## Table of computed longitudinal speed of sound, volume per atom, Poisson's ratio and elastic constant C44 for crystals of space group P6_3/mmc

The table lists the longitudinal speed of sound, volume per atom, Poisson's ratio and elastic constant C44 of 13 crystals of space group P6_3/mmc. We calculate all values with MACE-MPA-0 in MACE.

```
crystal,longitudinal speed of sound (km/s),volume per atom (Å³),Poisson's ratio,C44 (GPa)
SrSnPb,2.63,34.572,0.33,19.76
Al,6.46,16.463,0.36,20.58
In2Cu2O5,5.10,13.163,0.40,27.15
CsAsO2,4.53,17.298,0.28,30.36
GaInS3,5.17,21.510,0.34,33.15
LaTiPb,3.28,25.816,0.27,34.19
Ta2Ga,4.59,16.984,0.35,50.05
Mg2AlInO5,7.16,11.715,0.33,51.30
CrBeN2,8.98,7.276,0.34,70.00
VBeN2,8.78,7.581,0.34,70.22
Mn2W,5.17,12.525,0.32,89.73
Ta3CrC2,5.25,13.009,0.32,100.18
TaB2,7.53,9.742,0.22,241.52
```

A higher longitudinal speed of sound mostly goes with a smaller volume per atom in this set. One exception is Al: its longitudinal speed of sound is higher than that of Mn2W (6.46 km/s against 5.17 km/s), yet its volume per atom is larger (16.463 Å³ against 12.525 Å³). SrSnPb has the largest volume per atom in the table (34.572 Å³), and CrBeN2 has the smallest volume per atom (7.276 Å³).